## Band gaps for a set of crystals of space group P-4m2 that contain oxygen

The table below lists the band gaps of 14 crystals of space group P-4m2 that contain oxygen, calculated with PBE in SIESTA. The geometries used here come from an earlier relaxation with LDA. The column with the mean atomic mass needs no calculation, since the formula fixes it.

| crystal | band gap (eV) | mean atomic mass (u) |
|---|---|---|
| TiTaO4 | 0.000 | 49 |
| LuTaO4 | 1.958 | 70 |
| ScNbO4 | 1.794 | 34 |
| TiNbO4 | 0.000 | 34 |
| LaTaO4 | 1.981 | 64 |
| LaNbO4 | 1.355 | 49 |
| YNbO4 | 1.673 | 41 |
| TaAlO4 | 3.099 | 45 |
| ZrHf4TiSi2O16 | 4.099 | 49 |
| Hf4TiSi2SnO16 | 3.878 | 50 |
| Hf4TiWSi2O16 | 0.000 | 52 |
| NbAlO4 | 2.227 | 31 |
| ScTaO4 | 2.540 | 48 |
| Hf4TiSi2GeO16 | 4.209 | 48 |

For these crystals, knowing the band gap tells you little about the mean atomic mass. The series ScNbO4 1.794 eV, YNbO4 1.673 eV, LaNbO4 1.355 eV replaces one element by the next heavier member of its group, and the band gap drops each time.